**Calculated minimum optical phonon frequency, elastic constant C11 and elastic constant C13 of crystals of four elements**

The table lists 8 crystals of four elements with their minimum optical phonon frequency, elastic constant C11 and elastic constant C13, all calculated with PET-MAD-S 1.6 in UPET.

| crystal | structure | min. optical phonon at Γ (cm⁻¹) | C11 (GPa) | C13 (GPa) |
|---|---|---|---|---|
| TaNb2CN2 | P3m1 | 120.2 | 504.5 | 110.1 |
| Ta2W2MoN5 | P3m1 | 48.9 | 484.1 | 171.6 |
| TiNbAlC | P6_3mc | 91.9 | 309.5 | 97.8 |
| Sr4CdHgGe2 | R-3m | 38.0 | 68.0 | 16.9 |
| Mg2ZnHgTe4 | R3m | 21.4 | 61.6 | 24.6 |
| NaSnBr2F | P4/mmm | -98.6 | 59.8 | 3.5 |
| BaNa4S2Cl2 | P4/mmm | 13.6 | 38.2 | 15.2 |
| Cs2TiAg2Te4 | P4_2/mcm | 25.3 | 37.9 | 14.2 |

The minimum optical phonon frequency is highest for TaNb2CN2 (120.2 cm⁻¹) and lowest for NaSnBr2F (-98.6 cm⁻¹). On the whole, the minimum optical phonon frequency rises with the elastic constant C11: where the elastic constant C11 is higher, the minimum optical phonon frequency tends to be higher too. One case against the tendency: NaSnBr2F has an elastic constant C11 of 59.8 GPa and Cs2TiAg2Te4 one of 37.9 GPa, but the minimum optical phonon frequency of NaSnBr2F (-98.6 cm⁻¹) is lower than that of Cs2TiAg2Te4 (25.3 cm⁻¹). A few words on reading the phonon table: any frequency listed as negative is really imaginary, and an imaginary mode shows that the structure is not stable in this form.